The values of transverse speed of sound and shear modulus in this table are calculated, not measured. They come from MACE-MPA-0 runs in MACE 0.3.16 for 14 crystals of space group R-3m.

```
crystal,transverse speed of sound (km/s),shear modulus (GPa)
Y4AlN5,3.93,86
AlNiCu2,2.86,58
CrMoN2,3.40,88
Zn2HgO3,1.95,31
Y3AlN4,3.90,84
MgCd,1.47,11
KDyTe2,1.80,17
ZrHfO4,3.35,93
HgPb2B2O6,1.08,9
CdSnAs2,1.89,24
TlCd3,0.60,3
AgMo,1.56,25
LaTlSe2,1.71,18
Zr6NbN7,4.03,118
```

The shear modulus is highest for Zr6NbN7, with 118 GPa. It is lowest for TlCd3, with 3 GPa. Crystals with a higher transverse speed of sound mostly have a higher shear modulus as well. The tendency has exceptions. Y4AlN5 and ZrHfO4 do not fit the tendency. The transverse speed of sound is 3.93 km/s for Y4AlN5 and 3.35 km/s for ZrHfO4. The shear modulus is 86 GPa for Y4AlN5 and 93 GPa for ZrHfO4, so the shear modulus of Y4AlN5 is lower. The 4 crystals that contain nitrogen have a mean shear modulus of 94 GPa. The others have a mean of 29 GPa.